# Maximum shift of a host atom and outward shift of the neighbours of phosphorus vacancies, calculated values

For 12 phosphorus vacancies, the maximum shift of a host atom and outward shift of the neighbours given below were calculated at the PBE level using VASP 6.6.1.

| crystal | crystal structure | defect | max. shift of a host atom (Å) | mean outward shift of neighbours (Å) |
|---|---|---|---|---|
| Al2Ga2BP5 | R3m | P vacancy (next to 3 B and 1 Ga), cell of 29 atoms | 0.7 | 0.432 |
| Ga3In3Sb4P2 | C222 | P vacancy (site 2 of 2), cell of 23 atoms | 0.8 | 0.151 |
| TaWMo2P4 | Cm | P vacancy (next to 3 Mo, 1 Ta and 2 W), cell of 23 atoms | 0.1 | 0.017 |
| Al5InAs3P3 | Cm | P vacancy (site 1 of 3), cell of 23 atoms | 0.9 | −0.122 |
| Ga2InSb2P | P3m1 | P vacancy, cell of 23 atoms | 1.0 | −0.140 |
| NbPO5 | P4/nmm | P vacancy, cell of 27 atoms | 0.3 | −0.143 |
| Ga5InP6 | P3m1 | P vacancy (site 1 of 6), cell of 35 atoms | 0.3 | −0.172 |
| Al6AsP5 | Pmm2 | P vacancy (site 2 of 3), cell of 23 atoms | 0.4 | −0.186 |
| AlInP2 | R3m | P vacancy (next to 1 Al and 3 In), cell of 27 atoms | 0.4 | −0.208 |
| Al2PN | R3m | P vacancy, +0.75% biaxial strain in the (0001) plane, cell of 27 atoms | 0.4 | −0.222 |
| AlIn5P6 | P3m1 | P vacancy (site 1 of 6), cell of 35 atoms | 0.3 | −0.270 |
| GaInSbP | P3m1 | P vacancy, cell of 35 atoms | 2.4 | −0.519 |

Among the crystals listed, the P vacancy in Al2Ga2BP5 has the largest outward shift of the neighbours (0.432 Å) and the P vacancy in GaInSbP the smallest (−0.519 Å). The maximum shift of a host atom and the outward shift of the neighbours of these crystals do not appear to be related in any systematic way.